For 8 crystals that contain indium, the bulk modulus and Poisson's ratio were calculated with PET-OMAD-S using UPET 0.3.1 and are given below.

| crystal | bulk modulus (GPa) | Poisson's ratio |
|---|---|---|
| YSc2In2N5 (Cmcm) | 178 | 0.24 |
| Y2InN3 (Immm) | 161 | 0.26 |
| ScInN2 (Pmc2_1) | 136 | 0.36 |
| VInO4 (Cmcm) | 82 | 0.28 |
| In4P3N (P-43m) | 77 | 0.30 |
| Lu2ScIn9 (P-3m1) | 62 | 0.34 |
| GaInSeS (P2_1) | 30 | 0.23 |
| AlInTe2 (I4/mcm) | 26 | 0.24 |

The Poisson's ratio shows no clear dependence on the bulk modulus among these crystals.